We use UPET 0.3.1 with PET-OMat-S to calculate the elastic constant C13, density and formation energy of 9 crystals that contain cobalt. The table shows the results.

\begin{tabular}{lrrr}
\hline
crystal & C13 (GPa) & density (g/cm³) & formation energy (eV/atom) \\
\hline
FeCo2Au4 (R-3m) & 108.73 & 14.791 & 0.248 \\
CoCuAg2 (R3m) & 74.28 & 9.533 & 0.241 \\
Co3Ni3Cu2 (R-3m) & 91.70 & 8.949 & 0.152 \\
CoNi6Pd (R-3m) & 106.88 & 9.335 & 0.113 \\
Fe2Co3Ni2Pt (R3m) & 78.63 & 10.688 & 0.029 \\
AlFe2Co3 (P4/mmm) & 138.47 & 7.538 & -0.235 \\
Ti2Al3Co3 (P-4m2) & 114.55 & 5.496 & -0.351 \\
ZrTaCoSi2 (I-4m2) & 112.37 & 8.142 & -0.476 \\
AlCo6P4 (P-6m2) & 154.89 & 6.787 & -0.576 \\
\hline
\end{tabular}

Of all the crystals here, AlCo6P4 shows the highest elastic constant C13, at 154.89 GPa, while CoCuAg2 shows the lowest elastic constant C13, at 74.28 GPa. The density and the elastic constant C13 mostly move in opposite directions: a higher density usually comes with a lower elastic constant C13.

FeCo2Au4 does not follow this trend. Its density is higher than that of CoCuAg2 (14.791 g/cm³ against 9.533 g/cm³), but its elastic constant C13 is higher (108.73 GPa against 74.28 GPa). For the elastic constant C13, we find a mean of 135.97 GPa among the 3 crystals that contain aluminium and a mean of 95.43 GPa among the others.